## Table of band gaps for crystals that contain bismuth

Listed are 9 crystals that contain bismuth with their band gaps, as calculated in FLEUR with PW91. Before these calculations, the structures had been relaxed with PBE+D3(BJ). The mean atomic mass needed no calculation beyond the formula.

```
crystal	structure	band gap (eV)	mean atomic mass (u)
Bi2S3	R-3m	0.56	102.83
Bi2Te2S	R3m	0.60	141.04
Bi2Se3	R-3m	0.16	130.97
ScBiTe2S	R3m	0.31	108.24
BiSCl	Pnma	1.78	92.16
TaBi2SbI2	P-6m2	0.00	162.41
BiSeCl	Pnma	1.65	107.80
BiSe	P-3m1	0.00	143.98
BiAsTe2	P3m1	0.00	134.78
```

With a mean atomic mass of 108.24 u, ScBiTe2S was close to BiSeCl at 107.80 u. In band gap, however, the two stood apart, at 0.31 eV and 1.65 eV. On the whole, a higher mean atomic mass went with a smaller band gap in this table. Bi2Te2S and Bi2Se3 did not fit the tendency. Bi2Te2S had the higher mean atomic mass, 141.04 u against 130.97 u, and still the larger band gap, 0.60 eV against 0.16 eV.